Listed here are 15 crystals that contain oxygen together with their Young's modulus and density, each calculated with PET-OMat-S in UPET.

| crystal | structure | Young's modulus (GPa) | density (g/cm³) |
|---|---|---|---|
| CdNiSi2O6 | C2/c | 134 | 4.657 |
| NbV2FeO8 | C2/m | 237 | 4.781 |
| ZrFe2WO8 | Amm2 | 80 | 5.104 |
| GeSn3O8 | P-4m2 | 137 | 5.749 |
| WPO5 | P4/nmm | 212 | 5.781 |
| Fe2NiO3 | I4/mmm | 117 | 5.909 |
| YCoO3 | cubic perovskite | 240 | 6.298 |
| TaSbO5 | Pmc2_1 | 189 | 6.418 |
| Mn2BiSbO6 | Cm | 93 | 6.599 |
| Sr2HfMnO6 | I4/m | 201 | 6.651 |
| HfIn2WO7 | Cm | 80 | 6.811 |
| ZrTiPb2O6 | P4mm | 102 | 7.565 |
| HfTiTa2O8 | Cmm2 | 227 | 8.252 |
| Hf3NbO8 | P2/m | 234 | 8.292 |
| BiO2 | C2/c | 86 | 8.954 |

For these crystals, knowing the Young's modulus gives little indication of the density.